Computed formation energy and mean nearest-neighbour distance across crystals that contain nitrogen

The table below lists formation energy and mean nearest-neighbour distance for 10 crystals that contain nitrogen, all calculated with PBEsol in ABINIT.

```
crystal	formation energy (eV/atom)	mean nearest-neighbour distance (Å)
B4P3N (P-43m)	-0.338	1.78
AlGa2N3 (P3m1)	-0.917	1.92
AlGaInN3 (P3m1)	-0.632	1.94
Ge3Sn3N8 (R-3m)	0.054	1.98
Ti2TaC2N (P-3m1)	-1.233	2.15
Sc2GaN3 (I4/mmm)	-1.424	2.15
ScGaN2 (P4/mmm)	-1.065	2.18
TaNb3N4 (P-6m2)	-1.344	2.19
Sc2InN3 (I4/mmm)	-1.319	2.22
ZrHf3N4 (P4/mmm)	-1.953	2.24
```

In general, a larger mean nearest-neighbour distance goes with a lower formation energy in this table. An exception shows up with Ge3Sn3N8, whose mean nearest-neighbour distance of 1.98 Å is larger than that of AlGa2N3 (1.92 Å). Its formation energy, 0.054 eV/atom, is nonetheless higher than the -0.917 eV/atom of AlGa2N3. Ge3Sn3N8 has the highest formation energy here (0.054 eV/atom), and ZrHf3N4 the lowest (-1.953 eV/atom).